## Table of densities of states near the Fermi level for crystals of three elements

The table below lists the densities of states near the Fermi level of 12 crystals of three elements, calculated with PW91 in SIESTA 5.4.2. The crystal structures were relaxed beforehand with PBEsol. The mean atomic mass is derived from the formula alone and is included for reference.

| crystal | structure | mean atomic mass (u) | DOS within 0.2 eV of the Fermi level (states/eV per atom) |
|---|---|---|---|
| Co3Ni3Pt2 | P-4m2 | 92.9 | 1.209 |
| LaCoO3 | cubic perovskite | 49.2 | 0.826 |
| Co3NiCu4 | C2 | 61.2 | 1.015 |
| Al2NiB6 | C2/m | 19.7 | 0.220 |
| Fe2Co3Pd3 | R-3m | 76.0 | 0.959 |
| Mn3GaC | Pm-3m | 49.3 | 0.739 |
| Fe2Co5Ni | P4/mmm | 58.1 | 1.049 |
| Pd2SiGe | P2_1 | 78.4 | 0.295 |
| InTl3C3 | P-6m2 | 109.1 | 0.190 |
| Nb2BAs | P6_3/mmc | 67.9 | 0.294 |
| KCu2Se2 | I4/mmm | 64.8 | 0.512 |
| CoNiPt | P3m1 | 104.2 | 1.141 |

Co3Ni3Pt2 tops the table for density of states near the Fermi level with 1.209 states/eV per atom, while InTl3C3 comes last with 0.190 states/eV per atom. In this table, the mean atomic mass and the density of states near the Fermi level show no clear relationship. The mean density of states near the Fermi level is 1.033 states/eV per atom among the 6 crystals that contain cobalt and 0.375 states/eV per atom among the rest.